### Table: density, density of states near the Fermi level, formation energy and mean nearest-neighbour distance for crystals of space group P-4m2

The table below lists the density, density of states near the Fermi level, formation energy and mean nearest-neighbour distance of 13 crystals of space group P-4m2, all calculated with PBE in GPAW.

```
crystal,density (g/cm³),DOS within 0.2 eV of the Fermi level (states/eV per atom),formation energy (eV/atom),mean nearest-neighbour distance (Å)
Pb3C,9.305,0.5,0.8172,2.570
MnFeCo2Ni4,8.536,1.0,-0.0514,2.498
Mo2GeC,7.121,0.6,0.5022,2.134
GeSnPbC,7.094,0.2,0.7653,2.441
ZrSnSe4,5.654,0.2,-0.6467,2.682
RbScNiN2,3.846,0.2,-0.4798,2.269
Li2VSe2,3.432,0.4,-0.8203,2.564
SiPb3,7.315,0.3,0.3642,2.829
AlSbAs2,4.346,0.3,0.0220,2.579
LiAgSnSb2,5.588,0.2,-0.1532,2.832
ZrSiGe2,4.299,0.5,0.3271,2.504
Ba3Ca2Bi3,5.543,0.7,-0.6417,3.528
GeSn2Pb,6.173,0.2,0.1212,2.786
```

If you sort by formation energy, you will see the density climb along with it for most of the crystals, though not for every one. Take ZrSiGe2 (formation energy 0.3271 eV/atom, density 4.299 g/cm³) and ZrSnSe4 (formation energy -0.6467 eV/atom, density 5.654 g/cm³). The first has the higher formation energy, but its density is lower, which goes against the trend. A further exception comes from comparing GeSnPbC with MnFeCo2Ni4. For formation energy, GeSnPbC reaches 0.7653 eV/atom and MnFeCo2Ni4 reaches -0.0514 eV/atom, so the formation energy of GeSnPbC is higher. Even so, the density of GeSnPbC (7.094 g/cm³) is lower than that of MnFeCo2Ni4 (8.536 g/cm³). If we take only the 3 crystals that contain carbon, the density averages 7.840 g/cm³. Over the remaining crystals it averages 5.473 g/cm³. Of all the entries, Pb3C has the highest density, at 9.305 g/cm³, and Li2VSe2 has the lowest, at 3.432 g/cm³.

With PBE, volumes usually come out slightly too large, so the densities are slightly too low. Not every crystal listed here need exist outside the calculation. Calculations of this kind do not show whether they can all be made, and some exist only on paper.